### Data set: density, formation energy and volume per atom of crystals of space group Cmcm

The table below collects the density, formation energy and volume per atom for 12 crystals of space group Cmcm. Every value comes from a rev-vdW-DF2 calculation carried out in VASP.

```
crystal,density (g/cm³),formation energy (eV/atom),volume per atom (Å³)
ZrTe5,6.03,-0.483,33.5
CeTe3,7.04,-0.982,30.8
AgBiTeCl2,6.10,-0.591,28.1
TiSe5,5.06,-0.587,24.2
CoBr2Cl,4.42,-0.671,23.9
AgBiCl2O,6.37,-0.924,21.0
CuBiCl2O,6.32,-0.891,18.9
Pb2O3,9.94,-1.127,15.5
Ge3SO6,3.87,-1.304,14.8
CoPbH3,7.90,0.244,11.3
Si2O3,3.21,-2.077,10.8
CuO2,5.65,-0.218,9.4
```

Of all entries, Pb2O3 has the highest density, at 9.94 g/cm³, while Si2O3 has the lowest density, at 3.21 g/cm³. In this table, the density and the formation energy show no clear relation to each other.